Crystals of space group P4/mmm that contain iodine: elastic constant C11, minimum optical phonon frequency and density

Here we give calculated elastic constant C11, minimum optical phonon frequency and density for 8 crystals of space group P4/mmm that contain iodine. All values come from PET-MAD-S 1.6 runs in UPET 0.3.1.

| crystal | C11 (GPa) | min. optical phonon at Γ (cm⁻¹) | density (g/cm³) |
|---|---|---|---|
| RbIBr2 | 12 | -37.97 | 2.705 |
| Tl2IBr | 42 | 16.15 | 7.216 |
| Li4PbSe2I2 | 42 | 24.46 | 4.293 |
| K2CaIN | 39 | -63.94 | 2.846 |
| Rb5ICl4 | 23 | -41.51 | 3.047 |
| Pb2SbI | 50 | -63.40 | 7.816 |
| CsGeI2F | 52 | -319.07 | 4.783 |
| Sn2SbI | 51 | -93.57 | 6.111 |

Looking across the table, density and elastic constant C11 mostly move together, a higher density usually meaning a higher elastic constant C11. Despite a density of 7.216 g/cm³, higher than the 4.783 g/cm³ of CsGeI2F, Tl2IBr has an elastic constant C11 of 42 GPa, which is lower than the 52 GPa of CsGeI2F. In this set, the elastic constant C11 is highest for CsGeI2F (52 GPa) and lowest for RbIBr2 (12 GPa). In the phonon frequencies listed here, a negative value marks an imaginary mode. Such a mode means the structure is not stable as given. These results say nothing about whether each crystal can be made, and some are known only on paper.